Calculated densities of states near the Fermi level for crystals of space group Cm

For 12 crystals of space group Cm, I calculated the densities of states near the Fermi level with r2SCAN in GPAW, and the results are in the table below. Keep in mind that the mean atomic mass comes from the formula, not from the calculations.

| crystal | mean atomic mass (u) | DOS within 0.2 eV of the Fermi level (states/eV per atom) |
|---|---|---|
| TaAgW3 | 168 | 0.62 |
| TaWMo3 | 131 | 0.45 |
| TaNbAs2 | 106 | 0.50 |
| HfW3Si5 | 97 | 0.33 |
| SiGe4Sn5 | 91 | 0.03 |
| TaW2Si4Ge2 | 90 | 0.27 |
| W3Mo2N5 | 81 | 0.52 |
| SiSn3C2 | 68 | 0.34 |
| FeRuSb2O6 | 50 | 0.23 |
| AlBSbN | 43 | 0.20 |
| AlB3SbN3 | 28 | 0.09 |
| Si4GeC5 | 25 | 0.09 |

Broadly speaking, a crystal with a higher density of states near the Fermi level also has a higher mean atomic mass, but the pattern is not strict. FeRuSb2O6 doesn't follow this. Its density of states near the Fermi level is higher than that of SiGe4Sn5 (0.23 states/eV per atom against 0.03 states/eV per atom), yet its mean atomic mass, 50 u, is lower than the 91 u of SiGe4Sn5. TaAgW3 has the highest density of states near the Fermi level in the table, at 0.62 states/eV per atom, and SiGe4Sn5 the lowest, at 0.03 states/eV per atom. The 3 crystals that contain germanium have a mean density of states near the Fermi level of 0.13 states/eV per atom, and the others one of 0.36 states/eV per atom.